**Table of minimum direct gap, electron affinity and ionisation energy for sheets that contain indium**

I calculated minimum direct gap, electron affinity and ionisation energy for 6 sheets that contain indium with r2SCAN, using VASP 6.6.1. The results are collected in the table below. The geometries had been relaxed with PBE+D3(BJ) before I ran these calculations.

```
crystal                      form  minimum direct gap (eV)  electron affinity (eV)  ionisation energy (eV)
InS                      3 layers                      1.7                    4.59                    6.24
InSe      turned 180°, Se over Se                      1.7                    4.41                    6.02
MgIn2Se4             single layer                      1.3                    4.33                    5.60
In2Te5                   2 layers                      1.3                    4.05                    5.17
InTe                     3 layers                      1.2                    4.17                    5.11
InAgI4                   2 layers                      1.0                    4.95                    5.80
```

In most cases I see a higher ionisation energy go along with a larger electron affinity. InTe and In2Te5 are an exception. InTe has the larger electron affinity (4.17 eV against 4.05 eV). Yet its ionisation energy is lower, at 5.11 eV against 5.17 eV. The largest value of ionisation energy in this set, 6.24 eV, is that of InS. The smallest, 5.11 eV, is that of InTe.